### Calculated lattice parameter a, bulk modulus and Young's modulus, crystals of space group P31m that contain carbon

The table lists lattice parameter a, bulk modulus and Young's modulus for 11 crystals of space group P31m that contain carbon. We compute all values with PET-OMat-S in UPET 0.3.1.

```
crystal,a (Å),bulk modulus (GPa),Young's modulus (GPa)
TaSi5C6,5.47,198.13,324.2
Hf5NbC3,5.65,145.45,140.5
Hf2TaSi9C12,5.52,184.48,233.2
Si5SnC6,5.50,191.70,373.5
Zn3Si2GeC3S3,5.82,116.93,181.8
HfTa2Si9C12,5.48,190.30,208.1
Ta2WMo3C3N3,5.10,329.96,419.2
Zn3SiGe2C3S3,5.89,109.90,177.2
Si5PbC6,5.53,182.99,359.1
Ta2Nb3WC3N3,5.21,314.07,401.2
SiGe5C6,5.58,166.94,341.3
```

Among these crystals, Zn3SiGe2C3S3 shows the largest lattice parameter a (5.89 Å), while Ta2WMo3C3N3 shows the smallest (5.10 Å). The table shows the lattice parameter a mostly running against the bulk modulus: higher bulk modulus, smaller lattice parameter a. Compare Si5SnC6 with HfTa2Si9C12: the bulk modulus of Si5SnC6 is higher (191.70 GPa against 190.30 GPa), and still its lattice parameter a is larger, at 5.50 Å against 5.48 Å. Mean lattice parameter a: 5.76 Å for the 3 crystals that contain germanium, 5.43 Å for all others.